Here we compare 10 elemental crystals by their elastic constant C11, volume per atom and Poisson's ratio. All values come from calculations with PET-OMat-S in UPET.

| crystal | structure | C11 (GPa) | volume per atom (Å³) | Poisson's ratio |
|---|---|---|---|---|
| Na | I4/mmm | 9 | 36.93 | 0.351 |
| La | fcc | 30 | 36.65 | 0.280 |
| Te | P3_121 | 32 | 35.18 | 0.293 |
| Tl | hcp | 30 | 31.53 | 0.457 |
| Hf | fcc | 116 | 22.40 | 0.307 |
| As | Pm-3m | 175 | 20.38 | 0.320 |
| Au | fcc | 133 | 17.94 | 0.490 |
| Ti | fcc | 116 | 17.23 | 0.324 |
| Pd | Fd-3m | 211 | 16.18 | 0.330 |
| Fe | hcp | 407 | 10.21 | 0.239 |

In this table, the Poisson's ratio and the elastic constant C11 show no clear relation. The lowest Poisson's ratio belongs to Fe (0.239), the highest Poisson's ratio to Au (0.490).